Overview of Fermi velocity and density of states near the Fermi level in elemental crystals

We ran LDA calculations in GPAW 26.7.0 for 9 elemental crystals, and the table shows the resulting Fermi velocity and density of states near the Fermi level. The geometries going into these calculations come from a prior relaxation with r2SCAN.

```
crystal        mean Fermi velocity (×10⁵ m/s)  DOS within 0.2 eV of the Fermi level (states/eV per atom)
Fe (fcc)                                 2.32                                                        2.0
Mo (fcc)                                 5.43                                                        1.3
Mo (bcc)                                 7.67                                                        0.6
Pb (I4_1/amd)                           11.89                                                        0.6
Sn (I4_1/amd)                           12.55                                                        0.5
In (hcp)                                13.08                                                        0.5
In (I4/mmm)                             14.79                                                        0.4
Ge (I4_1/amd)                           13.56                                                        0.4
Ag (P6_3/mmc)                           13.50                                                        0.3
```

At the upper end of the Fermi velocity range is In (I4/mmm), with 14.79 ×10⁵ m/s. At the lower end is Fe, with 2.32 ×10⁵ m/s. Crystals with a higher density of states near the Fermi level tend to have a lower Fermi velocity, though not in every case. One exception is In (I4/mmm). Its density of states near the Fermi level is higher than that of Ag (0.4 states/eV per atom against 0.3 states/eV per atom), yet its Fermi velocity is higher (14.79 ×10⁵ m/s against 13.50 ×10⁵ m/s).